### Crystals of four elements: elastic constant C33 and band gap

Below are 7 crystals of four elements with their elastic constant C33 and band gap, each calculated with rVV10 using the unnamed plane-wave code.

```json
[
  {"crystal": "PbAs2Te2S2 (R-3m)", "C33 (GPa)": 47.06, "band gap (eV)": 0.4},
  {"crystal": "BiSbTeSe2 (R3m)", "C33 (GPa)": 46.70, "band gap (eV)": 0.3},
  {"crystal": "Cr2SiGeSe6 (R3)", "C33 (GPa)": 37.64, "band gap (eV)": 0.7},
  {"crystal": "VW3Se2S6 (P3m1)", "C33 (GPa)": 56.85, "band gap (eV)": 0.0},
  {"crystal": "ZnGa2SiAs4 (I-42m)", "C33 (GPa)": 97.05, "band gap (eV)": 0.2},
  {"crystal": "TaMoTe2S2 (P3m1)", "C33 (GPa)": 59.32, "band gap (eV)": 0.0},
  {"crystal": "GaAsP2Te6 (R3)", "C33 (GPa)": 28.38, "band gap (eV)": 0.3}
]
```

The band gap tends to be smaller where the elastic constant C33 is higher. PbAs2Te2S2 runs against this: its elastic constant C33 is higher than that of GaAsP2Te6 (47.06 GPa against 28.38 GPa), but its band gap is larger (0.4 eV against 0.3 eV). The band gap averages 0.1 eV over the 3 crystals that contain sulfur and 0.4 eV over all others.